Table entries give the volume per atom and formation energy for 16 crystals that contain zirconium. These values come from SevenNet-l3i5+D3(BJ) calculations carried out in SevenNet 0.13.0. The mean atomic mass requires no calculation of the crystal. It is fixed by the composition.

```
crystal     structure  volume per atom (Å³)  mean atomic mass (u)  formation energy (eV/atom)
ZrPtS4           P2/m                 19.36                    69                       -0.99
ZrTiPb2O6         R3m                 13.65                    65                       -2.42
Ba2ZrHfO6      P4/mmm                 14.89                    64                       -3.40
KZr2BiO6         Amm2                 14.73                    53                       -2.63
Zr3HfO8         P-4m2                 11.38                    48                       -3.43
ZrHfTiSnO8       C222                 13.56                    47                       -2.88
SrZrO3            R3m                 14.61                    45                       -3.27
ScZr2TaO8         I-4                 11.24                    45                       -3.27
BaZrGe2O7        Imma                 11.97                    44                       -2.30
ZrO2           Pca2_1                 11.60                    41                       -3.39
ZrO2           P2_1/c                 11.96                    41                       -3.41
BaZrAl2O6         R32                 10.88                    38                       -2.94
ZrTiNb2O8       P-42m                 10.72                    38                       -2.77
KZr2AlO6         Amm2                 18.34                    34                       -2.79
ZrSi4GeN8          P1                 10.74                    28                       -0.94
Li8ZrO6           R-3                  8.81                    16                       -2.31
```

The volume per atom ranges from 8.81 Å³ for Li8ZrO6 to 19.36 Å³ for ZrPtS4. The table shows a tendency for the mean atomic mass to grow as the volume per atom grows. The tendency does not hold for KZr2AlO6 and Zr3HfO8: KZr2AlO6 has the larger volume per atom, 18.34 Å³ against 11.38 Å³, but a lower mean atomic mass, 34 u against 48 u.